Comparing maximum zone-centre phonon frequency without LO shift and minimum optical phonon frequency across crystals of space group P4/mmm that contain silver

The table gives calculated maximum zone-centre phonon frequency without LO shift and minimum optical phonon frequency for 11 crystals of space group P4/mmm that contain silver. The calculations were done in UPET 0.3.1 at the PET-OMat-S level.

```
crystal     max. phonon at Γ, no LO shift (cm⁻¹)  min. optical phonon at Γ (cm⁻¹)
AgMo                                       198.0                            116.8
Al4Ni2AgRh                                 327.6                             92.4
Al3NiAg2                                   308.7                             53.0
Ti2AlAg                                    319.0                            109.5
CoCu2Ag                                    239.2                             92.1
Al9CuAg2                                   309.4                             22.9
Al3Ag                                      294.4                             68.5
NiAg3                                      204.5                             88.2
Mg2CoAg                                    308.6                            114.0
Cu2AgN                                     666.2                             61.5
InAg2Au                                    134.9                             61.6
```

Knowing the maximum zone-centre phonon frequency without LO shift of a crystal in this table does not tell us much about its minimum optical phonon frequency. We split the table into the 3 crystals that contain copper and the others. The mean minimum optical phonon frequency is 58.8 cm⁻¹ for the first group and 88.0 cm⁻¹ for the second.

If we only looked at the maximum zone-centre phonon frequency without LO shift, Al9CuAg2 and Mg2CoAg would seem alike (309.4 cm⁻¹ and 308.6 cm⁻¹), but the minimum optical phonon frequency separates them clearly (22.9 cm⁻¹ against 114.0 cm⁻¹). AgMo comes out with the highest minimum optical phonon frequency in the table, 116.8 cm⁻¹, while Al9CuAg2 has the lowest, 22.9 cm⁻¹.